Point defects in crystals that contain oxygen: change in volume per atom and maximum gap near the Fermi level

Below you will find 6 point defects in crystals that contain oxygen, each with its change in volume per atom and maximum gap near the Fermi level. These numbers were calculated, not measured: the method is PBE, and the program is CP2K 2026.2.

```
crystal,crystal structure,defect,change in volume (%),max. gap near the Fermi level (eV)
KScO2,R-3m,14.3% Hf,0.3,3.73
YTaO4,P2_1,"Hf-doped, cell of 24 atoms",-2.1,3.41
Y2TaNbO8,C2,12.5% N,1.2,2.29
AlGaO3,P2_1,16.7% N,3.7,1.97
HfGeO4,Cmmm,"25% F, −0.8% biaxial strain in the (010) plane",0.3,1.92
BaLi2MgAsPO8,P3,25% Hg,6.9,0.97
```

The maximum gap near the Fermi level runs from 0.97 eV for BaLi2MgAsPO8 with 25% Hg up to 3.73 eV for KScO2 with 14.3% Hf. Crystals with a larger change in volume per atom mostly have a smaller maximum gap near the Fermi level. Y2TaNbO8 with 12.5% N and HfGeO4 with 25% F go against this. With 1.2 %, Y2TaNbO8 with 12.5% N has the larger change in volume per atom (for HfGeO4 with 25% F it is 0.3 %), but the maximum gap near the Fermi level of Y2TaNbO8 with 12.5% N, 2.29 eV, is larger than that of HfGeO4 with 25% F, 1.92 eV.